Calculated maximum shift of a host atom and defect formation energy: point defects in crystals that contain gallium

Let me start with what is in the table: 19 point defects in crystals that contain gallium and their maximum shift of a host atom and defect formation energy, each value from a SevenNet calculation with SevenNet-l3i5.

| crystal | crystal structure | defect | max. shift of a host atom (Å) | defect formation energy (eV) |
|---|---|---|---|---|
| AlGaInN3 | P3m1 | Al interstitial, cell of 37 atoms | 1.73 | 1.27 |
| GaSe | – | Ga vacancy, sheet, cell of 35 atoms | 1.20 | 0.97 |
| ScGa5N6 | R3 | O interstitial, cell of 25 atoms | 0.67 | 0.91 |
| AlGaAsN | P3m1 | Al vacancy, cell of 35 atoms | 0.45 | 1.17 |
| AlGa2Sb3 | I-4m2 | Al vacancy, −1% biaxial strain in the (001) plane, cell of 29 atoms | 0.29 | 1.13 |
| AlGa4InN6 | P3m1 | Ga vacancy (site 1 of 4), cell of 35 atoms | 0.28 | 6.93 |
| GaAl3As4 | P-43m | Ga interstitial, cell of 33 atoms | 0.27 | 2.02 |
| Al5GaAs6 | Pmm2 | Al vacancy (site 1 of 3), cell of 23 atoms | 0.25 | 2.61 |
| GaAl3N4 | Pm-3m | H interstitial, cell of 33 atoms | 0.22 | 2.22 |
| Ga3AlN4 | P3m1 | Ga vacancy (site 2 of 3), cell of 31 atoms | 0.20 | 7.09 |
| AlGa2N3 | P6_3mc | F interstitial, cell of 37 atoms | 0.17 | 0.00 |
| Ga5In2P7 | Imm2 | Ga-on-P antisite (site 1 of 4), cell of 28 atoms | 0.17 | 1.42 |
| Ga6AsP5 | Pmm2 | P vacancy (site 1 of 3), cell of 23 atoms | 0.17 | 2.64 |
| ScGaN2 | R-3m | Ga vacancy, +1% biaxial strain in the (0001) plane, cell of 27 atoms | 0.16 | 3.31 |
| MgAlGaO4 | R3m | Li interstitial, cell of 29 atoms | 0.16 | 1.09 |
| GaCuO2 | P6_3/mmc | H interstitial, cell of 33 atoms | 0.15 | 0.69 |
| AlGa2In3P6 | P3m1 | Ga interstitial, cell of 37 atoms | 0.14 | 2.34 |
| ScAlGa6O12 | P1 | Sc-on-Ga antisite (site 1 of 6), cell of 40 atoms | 0.12 | -4.18 |
| Al2GaN3 | P3m1 | N vacancy (next to 4 Al), cell of 23 atoms | 0.10 | 6.44 |

Nothing in the table has a maximum shift of a host atom above that of the Al interstitial in AlGaInN3, 1.73 Å, or below that of the N vacancy in Al2GaN3, 0.10 Å. There is no obvious connection in this table between the defect formation energy of a crystal and its maximum shift of a host atom.